**Lattice parameter a, longitudinal speed of sound and Poisson's ratio of crystals of the Cu3Au type**

For 13 crystals of the Cu3Au type, lattice parameter a, longitudinal speed of sound and Poisson's ratio were computed. The method was SevenNet-l3i5, and the program was SevenNet. The table shows the results.

```json
[
  {"crystal": "ScAl3", "a (Å)": 4.1168, "longitudinal speed of sound (km/s)": 6.60, "Poisson's ratio": 0.3153},
  {"crystal": "Ni3Ir", "a (Å)": 3.5984, "longitudinal speed of sound (km/s)": 5.39, "Poisson's ratio": 0.3325},
  {"crystal": "Ni3Pt", "a (Å)": 3.6494, "longitudinal speed of sound (km/s)": 4.98, "Poisson's ratio": 0.3389},
  {"crystal": "FeCo3", "a (Å)": 3.5484, "longitudinal speed of sound (km/s)": 6.01, "Poisson's ratio": 0.3434},
  {"crystal": "Ni3Sb", "a (Å)": 3.7244, "longitudinal speed of sound (km/s)": 5.02, "Poisson's ratio": 0.3470},
  {"crystal": "FePt3", "a (Å)": 3.8971, "longitudinal speed of sound (km/s)": 4.94, "Poisson's ratio": 0.3476},
  {"crystal": "Pd3Ir", "a (Å)": 3.9323, "longitudinal speed of sound (km/s)": 4.63, "Poisson's ratio": 0.3609},
  {"crystal": "ZrAl3", "a (Å)": 4.1071, "longitudinal speed of sound (km/s)": 5.79, "Poisson's ratio": 0.3777},
  {"crystal": "PdPt3", "a (Å)": 3.9688, "longitudinal speed of sound (km/s)": 4.05, "Poisson's ratio": 0.3789},
  {"crystal": "Zn3Mo", "a (Å)": 3.8913, "longitudinal speed of sound (km/s)": 4.67, "Poisson's ratio": 0.3821},
  {"crystal": "CaPb3", "a (Å)": 4.9780, "longitudinal speed of sound (km/s)": 2.25, "Poisson's ratio": 0.4047},
  {"crystal": "CaSn3", "a (Å)": 4.7785, "longitudinal speed of sound (km/s)": 2.98, "Poisson's ratio": 0.4141},
  {"crystal": "Au3Pt", "a (Å)": 4.1085, "longitudinal speed of sound (km/s)": 3.34, "Poisson's ratio": 0.4200}
]
```

ScAl3 has the highest longitudinal speed of sound in the table, 6.60 km/s. The lowest longitudinal speed of sound belongs to CaPb3, with 2.25 km/s. Where the longitudinal speed of sound is higher, the Poisson's ratio is mostly lower.

ZrAl3 does not follow this. Its longitudinal speed of sound is higher than that of Ni3Pt, 5.79 km/s against 4.98 km/s. Yet its Poisson's ratio is higher: 0.3777 against 0.3389. A further exception follows. FeCo3 has a higher longitudinal speed of sound than Ni3Ir (6.01 km/s against 5.39 km/s). Its Poisson's ratio is higher (0.3434 against 0.3325).